### Degree of spin polarisation near the Fermi level, maximum atomic spin moment and density of states near the Fermi level for a set of crystals that contain oxygen

The following table presents calculated values of the degree of spin polarisation near the Fermi level, maximum atomic spin moment and density of states near the Fermi level for 16 crystals that contain oxygen. The calculations were performed in SIESTA with PBE. Whereas the other quantities were calculated, the mean atomic mass is fixed by the chemical formula. Some of the crystals considered here exist only on paper, and calculations of this kind cannot reveal which of them can be made.

| crystal | structure | degree of spin polarisation (%) | max. spin moment of an atom (μB) | mean atomic mass (u) | DOS within 0.2 eV of the Fermi level (states/eV per atom) |
|---|---|---|---|---|---|
| TiBiO3 | cubic perovskite | 4.6 | 0.1 | 61.0 | 0.487 |
| NiO | P4_2/mnm | 65.0 | 1.5 | 37.3 | 0.868 |
| Sr2RuBiO6 | P4/mmm | 48.7 | 1.8 | 58.1 | 0.268 |
| Lu2VCrO6 | P4/mmm | 43.6 | 2.5 | 54.9 | 0.304 |
| Sr2RuO4 | I4/mmm | 12.2 | 0.3 | 48.6 | 0.524 |
| NaLaRu2O6 | P4/mmm | 12.2 | 0.3 | 46.0 | 0.696 |
| NbVO4 | Cmmm | 84.9 | 1.6 | 34.6 | 0.583 |
| Sr2RhS2O2 | I4/mmm | 53.5 | 0.7 | 53.5 | 0.749 |
| Sr2RuS2O2 | I4/mmm | 62.5 | 1.4 | 53.2 | 0.458 |
| V2O3 | R-3c | 93.3 | 1.9 | 30.0 | 0.795 |
| FeAgSeO | R3m | 57.1 | 3.5 | 64.7 | 0.801 |
| Sc2RuBiO6 | R3 | 98.2 | 0.8 | 49.6 | 0.480 |
| MgCuO2 | R-3m | 99.8 | 0.6 | 30.0 | 0.778 |
| Sr2VO4 | I4/mmm | 84.4 | 0.8 | 41.5 | 0.330 |
| SrMgVO4 | I4mm | 84.8 | 0.8 | 32.4 | 0.327 |
| LaFeSO2 | P4/mmm | 56.1 | 3.0 | 51.8 | 0.531 |

As a general tendency, rather than a rule, the crystals with a higher mean atomic mass are those with a lower degree of spin polarisation near the Fermi level. FeAgSeO departs from this tendency: its mean atomic mass is higher than that of Sr2RuO4 (64.7 u against 48.6 u), yet its degree of spin polarisation near the Fermi level is higher (57.1 % against 12.2 %). Another case of this kind concerns Sr2RuS2O2 and NaLaRu2O6. Of the two, Sr2RuS2O2 has the higher mean atomic mass, 53.2 u as opposed to 46.0 u, whereas its degree of spin polarisation near the Fermi level is higher: 62.5 % against 12.2 % for NaLaRu2O6. The highest degree of spin polarisation near the Fermi level in the table belongs to MgCuO2, at 99.8 %, while the lowest is that of TiBiO3, at 4.6 %.